Table of substitution energy and maximum gap near the Fermi level: point defects in crystals that contain nitrogen

Calculations with HSE06 in VASP give the substitution energy and maximum gap near the Fermi level of the 11 point defects in crystals that contain nitrogen collected in the table.

```
crystal  crystal structure                      defect  substitution energy (eV)  max. gap near the Fermi level (eV)
Ge3N4               P6_3/m  Se-doped, cell of 42 atoms                      5.96                                2.32
Mg3BN3            P6_3/mmc   P-doped, cell of 56 atoms                      2.43                                1.70
ZnCN2                I-42d  Ge-doped, cell of 32 atoms                      3.40                                3.80
TaNO                  C2/m  Bi-doped, cell of 48 atoms                      7.75                                2.47
Zn2PN3              Cmc2_1  Sb-doped, cell of 36 atoms                      5.91                                2.49
MgGeN2              Pna2_1  As-doped, cell of 32 atoms                      2.79                                3.13
SiN2                  Pa-3  Ge-doped, cell of 24 atoms                      2.74                                5.98
Si3N4                 P31c  Pd-doped, cell of 28 atoms                      8.57                                2.38
Si2SnN4                 Cc   C-doped, cell of 28 atoms                      2.88                                2.35
BN             zinc blende  In-doped, cell of 54 atoms                     10.74                                5.34
MgSiN2              Pna2_1  Ge-doped, cell of 32 atoms                      7.13                                2.00
```

Looking down the column for maximum gap near the Fermi level, we find the largest value for Ge-doped SiN2 (5.98 eV) and the smallest for P-doped Mg3BN3 (1.70 eV). In this table, substitution energy and maximum gap near the Fermi level show no clear relation to each other. With a substitution energy of 2.79 eV, As-doped MgGeN2 is very close to Ge-doped SiN2, at 2.74 eV. The maximum gap near the Fermi level is another matter: 3.13 eV for As-doped MgGeN2, 5.98 eV for Ge-doped SiN2. The defects are neutral, and their energies refer to atoms exchanged with the pure elements.